Calculated surface energy and mean nearest-neighbour distance for films with (0001) faces

We ran MACE-MPA-0 calculations in MACE for 12 films with (0001) faces. The table shows the resulting surface energy and mean nearest-neighbour distance.

```json
[
  {"crystal": "ReW4(0001)", "crystal structure": "R-3m", "film": "9.1 Å", "surface energy (J/m²)": 3.669, "mean nearest-neighbour distance (Å)": 2.6223},
  {"crystal": "WMo2(0001)", "crystal structure": "CdI2 type", "film": "13.6 Å", "surface energy (J/m²)": 3.296, "mean nearest-neighbour distance (Å)": 2.6643},
  {"crystal": "Ru(0001)", "crystal structure": "hcp", "film": "4.3 Å", "surface energy (J/m²)": 2.469, "mean nearest-neighbour distance (Å)": 2.5792},
  {"crystal": "CrRe2(0001)", "crystal structure": "P-3m1", "film": "19.7 Å", "surface energy (J/m²)": 2.257, "mean nearest-neighbour distance (Å)": 2.6196},
  {"crystal": "Co(0001)", "crystal structure": "hcp", "film": "4.0 Å", "surface energy (J/m²)": 2.244, "mean nearest-neighbour distance (Å)": 2.4453},
  {"crystal": "SiO2(0001)", "crystal structure": "P3_121", "film": "9.1 Å", "surface energy (J/m²)": 2.204, "mean nearest-neighbour distance (Å)": 1.5990},
  {"crystal": "GaRu3(0001)", "crystal structure": "P6_3/mmc", "film": "8.6 Å", "surface energy (J/m²)": 1.979, "mean nearest-neighbour distance (Å)": 2.6426},
  {"crystal": "TaGe2(0001)", "crystal structure": "P6_222", "film": "6.7 Å", "surface energy (J/m²)": 1.505, "mean nearest-neighbour distance (Å)": 2.6991},
  {"crystal": "PaPt3(0001)", "crystal structure": "P6_3/mmc", "film": "7.5 Å", "surface energy (J/m²)": 1.270, "mean nearest-neighbour distance (Å)": 2.8699},
  {"crystal": "Al(0001)", "crystal structure": "P6_3/mmc", "film": "4.7 Å", "surface energy (J/m²)": 0.691, "mean nearest-neighbour distance (Å)": 2.8435},
  {"crystal": "BaPb3(0001)", "crystal structure": "R-3m", "film": "14.2 Å", "surface energy (J/m²)": 0.307, "mean nearest-neighbour distance (Å)": 3.4109},
  {"crystal": "Na3Bi(0001)", "crystal structure": "P6_3/mmc", "film": "19.2 Å", "surface energy (J/m²)": 0.207, "mean nearest-neighbour distance (Å)": 3.1963}
]
```

Of all crystals in the table, ReW4(0001) has the highest surface energy (3.669 J/m²). Na3Bi(0001) has the lowest surface energy (0.207 J/m²). Compare the mean nearest-neighbour distance and surface energy columns. Mostly, where the mean nearest-neighbour distance is larger, the surface energy is lower.

Not all crystals follow it. ReW4(0001) has a larger mean nearest-neighbour distance than SiO2(0001), 2.6223 Å versus 1.5990 Å. Its surface energy, however, is higher: 3.669 J/m² versus 2.204 J/m². Compare ReW4(0001) and CrRe2(0001). The mean nearest-neighbour distance is nearly equal (2.6223 Å and 2.6196 Å). The surface energy, however, is 3.669 J/m² and 2.257 J/m².